Each row gives one of 12 crystals of space group P-43m, with the minimum direct gap and formation energy calculated with rSCAN in VASP.

| crystal | minimum direct gap (eV) | formation energy (eV/atom) |
|---|---|---|
| LiAlF4 | 8.4 | -3.57 |
| LiBF4 | 10.4 | -3.14 |
| LiGaF4 | 6.4 | -2.91 |
| LiPF4 | 3.8 | -2.15 |
| AlB3N4 | 4.2 | -1.15 |
| ScB3N4 | 4.0 | -0.77 |
| Al3GaP4 | 1.9 | -0.70 |
| Al4SbAs3 | 1.1 | -0.52 |
| GaIn3P4 | 1.2 | -0.39 |
| Ga4SbAs3 | 0.4 | -0.37 |
| InB3N4 | 3.9 | -0.31 |
| GaB3P4 | 0.7 | -0.27 |

- Of the crystals listed, LiBF4 has the largest minimum direct gap, at 10.4 eV, and Ga4SbAs3 the smallest, at 0.4 eV.
- In most cases, a crystal with a higher formation energy has a smaller minimum direct gap.
- One exception is InB3N4. It has a higher formation energy than Al4SbAs3, -0.31 eV/atom against -0.52 eV/atom, but a larger minimum direct gap, 3.9 eV against 1.1 eV.
- A mean minimum direct gap of 7.2 eV holds for the 4 crystals that contain fluorine, and one of 2.2 eV for the others.
- In the series LiBF4 10.4 eV, LiAlF4 8.4 eV, LiGaF4 6.4 eV, one element moves down its group and the minimum direct gap falls at each step.